Lattice parameter c and lattice parameter b for a set of crystals of space group Pmmm that contain iridium

Here we look at 7 crystals of space group Pmmm that contain iridium. Their lattice parameter c and lattice parameter b were calculated in Quantum ESPRESSO with PBEsol, and the table below shows the results. Unlike the other columns, the mean atomic mass was not calculated but simply follows from the formula of each crystal. Keep in mind that these calculations say nothing about whether every crystal here can be made, and some are known only on paper.

| crystal | c (Å) | mean atomic mass (u) | b (Å) |
|---|---|---|---|
| Al4CoNi2Ir | 5.7754 | 59.56 | 5.77 |
| InCuAgIr | 4.1097 | 119.61 | 3.91 |
| AlIrWMo | 4.4748 | 124.75 | 4.20 |
| TaCoIrRu | 3.8231 | 133.29 | 3.77 |
| CoIrRuW | 3.8143 | 134.02 | 3.73 |
| IrRuWMo | 3.8864 | 143.27 | 3.88 |
| RhIrWMo | 3.8785 | 143.73 | 3.87 |

Every crystal occupies the same position whether you rank the table by lattice parameter c or by lattice parameter b.